I ran PET-OMat-S calculations in UPET for 8 point defects in crystals that contain sulfur, and the table gives the resulting maximum shift of a host atom, outward shift of the neighbours and defect formation energy.

| crystal | crystal structure | defect | max. shift of a host atom (Å) | mean outward shift of neighbours (Å) | defect formation energy (eV) |
|---|---|---|---|---|---|
| Mg4CdS5 | R3m | S vacancy (site 3 of 5), cell of 29 atoms | 0.23 | -0.15 | 4.338 |
| LiNbS2 | P6_3/mmc | S vacancy, cell of 31 atoms | 0.08 | 0.03 | 3.848 |
| Cd3Se2S | P3m1 | S vacancy (site 1 of 2), cell of 35 atoms | 0.89 | -0.25 | 2.738 |
| ZnCd3Se3S | R3m | Se vacancy, cell of 31 atoms | 0.65 | -0.26 | 2.475 |
| Pb4TeS3 | Amm2 | Pb vacancy (site 1 of 3), cell of 31 atoms | 0.18 | 0.03 | 1.683 |
| MnGa2S4 | I-4 | Mn-on-Ga antisite (site 1 of 2), cell of 35 atoms | 0.06 | 0.05 | 0.870 |
| ZnCd2S3 | Cmc2_1 | Cd-on-Zn antisite, cell of 24 atoms | 0.17 | 0.15 | 0.348 |
| Pb2SeS | P4/mmm | Se-on-S antisite, cell of 32 atoms | 0.05 | 0.05 | -0.075 |

Crystals with a larger maximum shift of a host atom mostly had a smaller outward shift of the neighbours. The Cd-on-Zn antisite in ZnCd2S3 and the Mn-on-Ga antisite in MnGa2S4 did not fit this. The maximum shift of a host atom of the Cd-on-Zn antisite in ZnCd2S3 was larger (0.17 Å against 0.06 Å), but its outward shift of the neighbours was larger, 0.15 Å against 0.05 Å. The 3 crystals that contain selenium had a mean outward shift of the neighbours of -0.15 Å, against 0.02 Å for the rest. The Cd-on-Zn antisite in ZnCd2S3 had the largest outward shift of the neighbours in the table (0.15 Å), and the Se vacancy in ZnCd3Se3S had the smallest outward shift of the neighbours (-0.26 Å). The energies refer to neutral defects, with the pure elements as the source and sink of atoms.